Below are 10 crystals that contain sulfur. The density and band gap in the table come from r2SCAN+SOC calculations run in the unnamed plane-wave code. The mean atomic mass follows from the formula alone and was not computed.

| crystal | structure | density (g/cm³) | band gap (eV) | mean atomic mass (u) |
|---|---|---|---|---|
| GaCuS2 | I-42d | 4.409 | 1.24 | 49.35 |
| FeS2 | Pnnm | 4.926 | 1.32 | 39.99 |
| Nb3S4 | P6_3/m | 4.947 | 0.00 | 58.14 |
| PbS | rock salt | 7.497 | 0.17 | 119.63 |
| ZnAg2SnS4 | I-4 | 4.773 | 0.95 | 66.01 |
| Ti2S | P6_3/mmc | 4.405 | 0.00 | 42.60 |
| Zn3SeS2 | Imm2 | 4.564 | 2.27 | 56.54 |
| InBiS2 | P-6m2 | 5.599 | 0.00 | 96.98 |
| ZnAu2SiSe2S2 | C2 | 6.612 | 0.91 | 88.68 |
| LiAuS | P6_3/mmc | 7.205 | 0.00 | 78.66 |

Of all entries, PbS has the highest density (7.497 g/cm³), while the density of Ti2S is lowest (4.405 g/cm³). There is a tendency for the mean atomic mass to be higher where the density is higher. An exception to this is FeS2 compared with GaCuS2. Its density is higher (4.926 g/cm³ against 4.409 g/cm³), and still its mean atomic mass (39.99 u) is lower than that of GaCuS2 (49.35 u). GaCuS2 is less dense than FeS2 even though its atoms are heavier. The reason is the volume per atom: 18.6 Å³ for GaCuS2 against 13.5 Å³ for FeS2. Density is mean atomic mass divided by volume per atom, so the extra volume more than cancels the extra mass.